# Mean nearest-neighbour distance, shear modulus and bulk modulus in crystals of three elements

What follows is a table of mean nearest-neighbour distance, shear modulus and bulk modulus for 20 crystals of three elements, all of it calculated with PET-OMat-S in UPET.

```
crystal	mean nearest-neighbour distance (Å)	shear modulus (GPa)	bulk modulus (GPa)
HfV2O6 (C2)	1.8256	8.3	8.86
TiWO4 (Imm2)	1.8871	24.2	113.59
W3MoO12 (Cmmm)	1.9200	125.7	212.54
InCuO2 (R-3m)	1.9355	41.3	117.66
TaNbO4 (Cmmm)	2.0356	95.1	231.74
ZrVF6 (Fm-3m)	2.0369	31.7	71.29
TaVN (P3m1)	2.0729	95.0	235.38
Nb5VN3 (Cm)	2.1119	100.5	236.78
Ti5CN4 (Immm)	2.1259	169.0	266.96
VMoC2 (P3m1)	2.1433	183.8	324.18
Al3Co2Cu (C2/m)	2.4827	61.5	132.04
AlCoCu (Imma)	2.4870	54.0	136.50
AlNi2Ge (Heusler)	2.5147	38.9	150.13
Zr2AsN (P4/mmm)	2.5449	86.1	162.44
Ta8Co3Ni (P422)	2.5636	68.3	210.03
In7AsP6 (Imm2)	2.5856	30.4	56.47
Ta3Nb3Sb2 (R-3)	2.7351	67.8	164.99
TaRhRu2 (P4/mmm)	2.7456	118.2	255.62
K2LiP (Cmcm)	2.8872	10.7	18.44
BaCd2Sb2 (P-3m1)	3.0668	14.7	34.68
```

BaCd2Sb2 has the largest mean nearest-neighbour distance here (3.0668 Å), while HfV2O6 sits at the other end with 1.8256 Å. The shear modulus tells me little about the mean nearest-neighbour distance here. The two do not seem to be related in any clear way.